# Films that contain carbon: surface energy and work function

GPAW was used with PBEsol to calculate surface energy and work function. The calculations cover 16 films that contain carbon. The table below gives the results.

```
crystal         crystal structure    film  surface energy (J/m²)  work function (eV)
SiGeC(010)                   Imm2   6.8 Å                    1.5               4.724
WC(001)                      Cmcm   8.9 Å                    3.6               4.716
Si3C(11-20)                   R3m   8.2 Å                    1.0               4.685
SiGePbC(11-20)                R3m   5.7 Å                    1.1               4.621
Ta2SeC(010)                  Imm2   9.7 Å                    2.3               4.583
Sc3CoC4(010)                 Immm   4.3 Å                    2.5               4.250
ZrHfC2(110)                P4/mmm   9.3 Å                    1.9               4.102
TaC(110)                rock salt   9.4 Å                    3.6               4.072
Ti2Mo2CN(100)               I-4m2   4.2 Å                    2.1               3.974
TiNbCN(11-20)                 R3m   4.6 Å                    3.3               3.880
NbC(001)                rock salt  11.1 Å                    1.7               3.776
Hf2TaC3(10-10)              P-3m1   5.6 Å                    3.9               3.760
TaNbC2(110)                P4/mmm   6.7 Å                    1.8               3.572
Zr4CN3(010)                  C2/m   6.5 Å                    3.1               3.159
Zr2CO(110)                 P4/mmm   6.9 Å                    1.6               2.831
HfTiCN(110)                P4/mmm   4.5 Å                    1.7               2.814
```

For Hf2TaC3(10-10), the surface energy is 3.9 J/m². No other crystal in the table reaches this value. At the other end, Si3C(11-20) has the lowest surface energy, 1.0 J/m². No clear tendency links the work function to the surface energy in these data.

The 3 crystals that contain silicon have a mean surface energy of 1.2 J/m². The other crystals have a mean surface energy of 2.5 J/m². Compare SiGePbC(11-20) with Ta2SeC(010). Their work function values, 4.621 eV and 4.583 eV, are nearly the same. Their surface energy values, 1.1 J/m² and 2.3 J/m², are clearly different.